Below are 10 crystals that contain nickel with their density and formation energy. The values come from LDA calculations in VASP. The mean atomic mass is not a calculated result. It follows from the formula.

```
crystal	density (g/cm³)	mean atomic mass (u)	formation energy (eV/atom)
CoNi4Pt2Ru (Pmmm)	13.92	98.1	0.02
Al8NiAg7 (Pm-3m)	7.09	64.4	-0.09
CoNi3Si8 (P4/mmm)	5.05	38.3	-0.53
Ni3PtSi4 (R3)	8.48	60.4	-0.45
Al8CoNi3 (P4/mmm)	4.31	37.6	-0.45
Ni5Pd2 (C2/m)	10.57	72.3	0.06
NiSi (P4/mmm)	6.69	43.4	-0.38
Co3NiSi8 (Cmmm)	5.15	38.3	-0.60
TiAlNi2 (Heusler)	6.63	48.1	-0.67
CoNi4Si10 (R-3m)	5.03	38.3	-0.51
```

The extremes of formation energy are Ni5Pd2 with 0.06 eV/atom and TiAlNi2 with −0.67 eV/atom. Where the density is higher, the formation energy is mostly higher too. Compare TiAlNi2 with Al8CoNi3: the density is 6.63 g/cm³ and 4.31 g/cm³ respectively, so TiAlNi2 has the higher density, yet its formation energy is lower (−0.67 eV/atom against −0.45 eV/atom). Co3NiSi8 and CoNi4Si10 are a further exception. Co3NiSi8 has the higher density (5.15 g/cm³ against 5.03 g/cm³), yet its formation energy of −0.60 eV/atom is lower than that of CoNi4Si10, which is −0.51 eV/atom. Splitting the table, the 5 crystals that contain silicon average −0.49 eV/atom in formation energy, while the others average −0.23 eV/atom.